Worked example: density of states near the Fermi level and work function of films that contain silicon

We start from 14 films that contain silicon. For each of them the table gives the density of states near the Fermi level and work function, calculated at the PBE level with GPAW. We did not relax the structures again, since they had already been relaxed with LDA.

```
crystal         crystal structure                     film  DOS within 0.2 eV of the Fermi level (states/eV per atom)  work function (eV)
TiSi2(010)                      –   8 Å, Si at the surface                                                      0.518               4.500
WMoSi4(100)                  Cmmm                    6.7 Å                                                      0.619               4.239
Ni4Si3Ge(100)                   –  10 Å, Ge at the surface                                                      0.415               4.644
ZrVSi2(100)                Pmn2_1                    3.7 Å                                                      0.841               3.993
Hf2Ti3Si5(010)                  –  10 Å, Hf at the surface                                                      0.568               3.430
Zr2Ti3Si5(010)                  –  10 Å, Zr at the surface                                                      0.663               3.234
W2MoSi5Ge(010)               Fmm2                   13.6 Å                                                      0.431               4.327
AlNi4Si3(100)                   –  10 Å, Al at the surface                                                      0.437               4.114
Ti2Si3Ge(010)                   –   8 Å, Ge at the surface                                                      0.551               4.489
Ti2AlSi3(010)                   –   8 Å, Al at the surface                                                      0.674               4.348
TiSi(001)                    Pnma                   12.3 Å                                                      0.757               4.079
Si4Ge3C(010)                   Cm                    9.2 Å                                                      0.264               4.680
Ti3Mo2Si5(010)                  –  10 Å, Mo at the surface                                                      0.885               4.240
NiSi(100)                       –  10 Å, Si at the surface                                                      0.421               4.800
```

The work function ranges from 3.234 eV for Zr2Ti3Si5(010) to 4.800 eV for NiSi(100). Compare the work function with the density of states near the Fermi level: where the first is larger, the second is usually lower. Compare Ti3Mo2Si5(010) with Hf2Ti3Si5(010). Although Ti3Mo2Si5(010) has the larger work function of the two (4.240 eV against 3.430 eV), its density of states near the Fermi level of 0.885 states/eV per atom is higher than the 0.568 states/eV per atom of Hf2Ti3Si5(010). Another case that goes against the trend involves Ti2AlSi3(010) and AlNi4Si3(100). Although the work function of Ti2AlSi3(010) (4.348 eV) is larger than that of AlNi4Si3(100) (4.114 eV), the density of states near the Fermi level of Ti2AlSi3(010) (0.674 states/eV per atom) is higher than that of AlNi4Si3(100) (0.437 states/eV per atom). Among the crystals that contain germanium, 4 in number, the work function averages 4.535 eV. The other crystals average 4.098 eV. Compare AlNi4Si3(100) and TiSi(001). The work function hardly differs (4.114 eV against 4.079 eV), while the density of states near the Fermi level differs clearly (0.437 states/eV per atom against 0.757 states/eV per atom).